Calculated gap between filled and empty levels and maximum atomic spin moment for point defects in crystals that contain lead

Below are the gap between filled and empty levels and maximum atomic spin moment of 8 point defects in crystals that contain lead. All values were calculated with r2SCAN using VASP. Structures used here come from an earlier relaxation with PBE.

```
crystal    crystal structure                        defect  gap between filled and empty levels (eV)  max. spin moment of an atom (μB)
Ca3PbF8                Pm-3m   F vacancy, cell of 23 atoms                                       1.1                             0.408
SrTi2PbO6               P4mm                        25% Bi                                       0.0                             0.204
WMoPb2O8                 I-4    In-doped, cell of 24 atoms                                       0.5                             0.444
Ba2SnPbO6               C2/m  Ba vacancy, cell of 29 atoms                                       0.0                             0.168
ZrTiPb2O6               Pmm2                       8.33% N                                       0.3                             0.506
PbTiO3                  I4/m                         25% V                                       0.8                             0.985
PbICl                   Pnma    Te-doped, cell of 24 atoms                                       0.2                             0.374
PbF2                fluorite    Ag-doped, cell of 24 atoms                                       0.0                             0.248
```

Maximum atomic spin moment and gap between filled and empty levels tend to rise together here: a larger gap between filled and empty levels mostly comes with a larger maximum atomic spin moment. The F vacancy in Ca3PbF8 and ZrTiPb2O6 with 8.33% N go against this tendency. The gap between filled and empty levels of the F vacancy in Ca3PbF8 is larger (1.1 eV against 0.3 eV), but its maximum atomic spin moment is smaller (0.408 μB against 0.506 μB).